Crystals of space group P-6m2 that contain oxygen compared by effective electron mass and lattice parameter a

We calculated the effective electron mass and lattice parameter a of 12 crystals of space group P-6m2 that contain oxygen with r2SCAN in GPAW, and the results are listed below. Calculations of this kind do not tell us whether all of these crystals can actually be made. Some of them exist only on paper.

```
crystal    electron mass (mₑ)  a (Å)
SrPt2PbO6                0.75   5.44
RbSrCO3F                 0.57   5.28
SrAgCO3F                 0.75   5.16
CsCdCO3F                 0.41   5.13
RbCdCO3F                 0.43   5.08
RbZnCO3F                 0.41   5.00
NaCdCO3F                 0.46   4.97
NaZnCO3F                 0.45   4.87
Ag2SnPbO4                0.47   3.93
Ca3ZnO4                  0.41   3.92
Ca2ZnO3                  0.37   3.87
CaZnO2                   0.24   3.76
```

The 3 crystals that contain strontium have a mean effective electron mass of 0.69 mₑ. The others average 0.41 mₑ. As a rule of thumb, the lattice parameter a tends to be larger where the effective electron mass is larger. There are exceptions. Not every crystal fits, though. Ag2SnPbO4 has a larger effective electron mass than CsCdCO3F (0.47 mₑ against 0.41 mₑ), yet a smaller lattice parameter a (3.93 Å against 5.13 Å).